Reading a table of crystals of space group I-42d that contain tellurium: lattice parameter c, elastic constant C12 and elastic constant C44

The table below lists the lattice parameter c, elastic constant C12 and elastic constant C44 of 9 crystals of space group I-42d that contain tellurium, all calculated with PBEsol in Quantum ESPRESSO 7.5.

```
crystal    c (Å)  C12 (GPa)  C44 (GPa)
AlCuTe2  11.9560         46      34.06
MgCdTe2  12.9599         34      17.62
Be2TeSe  10.7283         46      58.45
AlAgTe2  12.1043         43      23.45
GaCuTe2  11.9617         47      35.29
LiGaTe2  11.7799         20      18.58
B2TeC     8.7174         62     174.76
Mg2TeSe  12.3283         37      19.28
Al2TeC    9.9771         56      80.06
```

The lattice parameter c is largest for MgCdTe2 (12.9599 Å) and smallest for B2TeC (8.7174 Å). Crystals with a higher elastic constant C44 tend, on the whole, to have a smaller lattice parameter c. This does not hold for every pair. Although the elastic constant C44 of AlAgTe2 (23.45 GPa) is higher than that of LiGaTe2 (18.58 GPa), the lattice parameter c of AlAgTe2 is larger: 12.1043 Å against 11.7799 Å.